This section reports the volumes per atom of 10 crystals of space group P4/mmm. The values were calculated with UPET, using PET-MAD-S 1.6. The mean atomic mass in the table is not a calculated result but follows from the chemical formula.

<table>
<tr><th>crystal</th><th>mean atomic mass (u)</th><th>volume per atom (Å³)</th></tr>
<tr><td>Cs5ICl4</td><td>93.3</td><td>44.1</td></tr>
<tr><td>Ba2Sn3PbO9</td><td>65.5</td><td>13.9</td></tr>
<tr><td>CaTa3Pb2O9</td><td>76.1</td><td>13.2</td></tr>
<tr><td>CsGeI2Br</td><td>107.8</td><td>39.2</td></tr>
<tr><td>La2In8Ir</td><td>126.2</td><td>24.9</td></tr>
<tr><td>CaZnF4</td><td>30.2</td><td>11.8</td></tr>
<tr><td>Cu3Pd2</td><td>80.7</td><td>12.9</td></tr>
<tr><td>Sr2HfTiO6</td><td>49.8</td><td>12.9</td></tr>
<tr><td>HfPdGe2</td><td>107.5</td><td>16.4</td></tr>
<tr><td>YSc2GaN4</td><td>38.1</td><td>11.9</td></tr>
</table>

The volumes per atom range from 11.8 Å³ for CaZnF4 to 44.1 Å³ for Cs5ICl4. In general, the mean atomic mass is higher where the volume per atom is larger. A counterexample is Cs5ICl4, whose volume per atom (44.1 Å³) is larger than that of La2In8Ir (24.9 Å³) but whose mean atomic mass (93.3 u) is lower than the value for La2In8Ir (126.2 u).